### A worked example: electron affinity, minimum direct gap and ionisation energy in films that contain cadmium

We calculated the electron affinity, minimum direct gap and ionisation energy of 13 films that contain cadmium with r2SCAN, running the calculations in the unnamed plane-wave code. The table gathers the results. The structures used here were relaxed beforehand with PBE, another method.

```
crystal             crystal structure                     film  electron affinity (eV)  minimum direct gap (eV)  ionisation energy (eV)
V2Cd2O7(110)                     C2/m                    5.5 Å                   4.646                      3.0                   7.584
Cd6TeSe2S3(10-10)                P31m                    6.5 Å                   3.873                      2.2                   6.038
CdHgS2(11-20)                    P3m1                    4.2 Å                   3.999                      2.2                   6.152
CdPbSeS(11-20)                    R3m                    6.3 Å                   3.634                      2.0                   5.599
ZnCd3Se2S2(010)                    Cm                   10.4 Å                   4.194                      1.9                   6.065
MgZn3Cd2O6(100)                    C2                    5.1 Å                   4.034                      1.7                   5.688
CdAs(001)                        Pbca                    4.1 Å                   3.457                      1.5                   4.738
MgCd3O4(010)                       Cm                    8.9 Å                   4.666                      1.3                   5.971
MgZnCdO3(11-20)                  P3m1                    9.4 Å                   4.040                      1.2                   5.253
CdSnTe3(11-20)                    R3m                    8.9 Å                   4.043                      1.1                   5.003
Ca2Zn3CdSb4(10-11)                  –  14 Å, Cd at the surface                   3.421                      0.8                   4.095
CdHg4TeSe4(010)                  Imm2                    9.0 Å                   4.688                      0.8                   5.474
Cd3TeS2(11-20)                  P-3m1                    8.0 Å                   4.592                      0.7                   5.266
```

As a rough rule, crystals with a higher ionisation energy also tend to have a larger minimum direct gap. Not every pair follows this rule. CdHg4TeSe4(010) has a higher ionisation energy than CdAs(001) (5.474 eV against 4.738 eV), yet its minimum direct gap is smaller: 0.8 eV against 1.5 eV. Scanning the ionisation energy column, you will find the largest value for V2Cd2O7(110), at 7.584 eV, and the smallest for Ca2Zn3CdSb4(10-11), at 4.095 eV.